# Computed lattice parameter a and density for crystals of space group P-6m2 that contain tellurium

What follows is a table of 17 crystals of space group P-6m2 that contain tellurium with their lattice parameter a and density, each value calculated with rev-vdW-DF2 in VASP. These calculations do not settle whether each of these crystals can be made, and some of them exist only on paper.

```
crystal,a (Å),density (g/cm³)
TiReMo2Te8,3.6058,7.7
ZnGeTeSe,4.1676,4.7
HfWTe2Se2,3.5933,8.6
ZrTaTe2Se2,3.5930,7.4
Mo3SnTe8,3.5488,7.5
YNbTe2Se2,3.8960,6.1
ReTeSe,3.4644,9.5
GaInTe2,4.2184,5.5
TaCrTe4,3.6665,7.9
CdSnTe2,4.4897,5.2
ZrTeSe,3.7809,6.0
WMo3Te8,3.5344,8.1
HfTeSe,3.7437,7.8
ScNbTe2Se2,3.7842,5.9
PtTeSe,3.7262,9.6
SnTeSe,4.0292,6.4
TiTeSe,3.5811,5.8
```

The lattice parameter a tends to move opposite to the density, in the sense that crystals whose density is higher mostly have a smaller lattice parameter a. Not every pair fits, though. HfTeSe has a density of 7.8 g/cm³ and TiTeSe one of 5.8 g/cm³, so HfTeSe is the one with the higher density, and still its lattice parameter a of 3.7437 Å is larger than the 3.5811 Å of TiTeSe.